Here you find 8 crystals of space group P6_3/mmc with their maximum zone-centre phonon frequency without LO shift, elastic constant C13 and longitudinal speed of sound, all calculated with LDA using GPAW.

| crystal | max. phonon at Γ, no LO shift (cm⁻¹) | C13 (GPa) | longitudinal speed of sound (km/s) |
|---|---|---|---|
| SrAgAs | 191.64 | 31.45 | 4.208 |
| TaBeSi | 734.11 | 120.28 | 6.179 |
| TiBeSi | 716.68 | 96.26 | 8.841 |
| BaLiAs | 351.21 | 26.89 | 4.209 |
| Al | 321.43 | 61.89 | 6.633 |
| KNbO2 | 679.27 | 66.80 | 7.380 |
| BaLiBi | 328.30 | 21.52 | 3.245 |
| NaAuSe | 163.49 | 19.07 | 2.884 |

No crystal in the table has a maximum zone-centre phonon frequency without LO shift above that of TaBeSi (734.11 cm⁻¹) or below that of NaAuSe (163.49 cm⁻¹). A higher elastic constant C13 tends to come with a higher maximum zone-centre phonon frequency without LO shift here, although the pattern is not strict. Among the exceptions I count SrAgAs and BaLiBi. Here the crystal with the higher elastic constant C13, SrAgAs (31.45 GPa against 21.52 GPa), has the lower maximum zone-centre phonon frequency without LO shift (191.64 cm⁻¹ against 328.30 cm⁻¹).